The 9 crystals that contain tellurium in this table are compared by band gaps. The calculations used PBEsol and were run in Elk 10.4.9. Structural relaxation preceded the calculations and was done with r2SCAN. Unlike the calculated properties, the mean atomic mass requires nothing beyond the formula.

```
crystal   structure  mean atomic mass (u)  band gap (eV)
Sr3Te2Se      P-6m2                   100           1.87
InCuTe2       P-4m2                   108           0.00
InTe      rock salt                   121           0.00
NbTe      NiAs type                   110           0.00
Mg3ZnTe4       Cmmm                    81           0.35
CuRh2Te4     spinel                   111           0.00
PbTe      rock salt                   167           0.73
Cd4Te3Se       Amm2                   114           0.27
HgTe         P3_121                   164           0.64
```

In this set of crystals, band gap and mean atomic mass appear to be unrelated.